For 17 crystals of two elements, the table gives the minimum direct gaps as calculated with LDA+SOC in GPAW 26.7.0. Prior to these calculations, the structures were relaxed with PBEsol. Unlike the other columns, the mean atomic mass follows directly from the formula.

```
crystal             mean atomic mass (u)  minimum direct gap (eV)
CuBr (zinc blende)                 71.72                      0.3
SiGe (P-6m2)                       50.36                      0.4
NaP3 (R-3m)                        28.98                      0.8
CdS (P6_3mc)                       72.23                      0.9
ZnSe (zinc blende)                 72.18                      1.0
Au2Se (Pn-3m)                     157.64                      1.4
GaP (zinc blende)                  50.35                      1.7
SrS2 (I4/mcm)                      50.58                      1.8
TiO2 (fluorite)                    26.62                      1.8
ZnS (P6_3mc)                       48.72                      2.0
HfO2 (fluorite)                    70.16                      3.6
CsBr (CsCl type)                  106.41                      4.0
InF3 (ReO3 type)                   42.95                      4.1
CsCl (P6_3/mmc)                    84.18                      4.3
CsCl (zinc blende)                 84.18                      4.4
CsCl (rock salt)                   84.18                      4.6
LuF3 (ReO3 type)                   57.99                      5.4
```

Across the table, the mean atomic mass gives no clear indication of the minimum direct gap.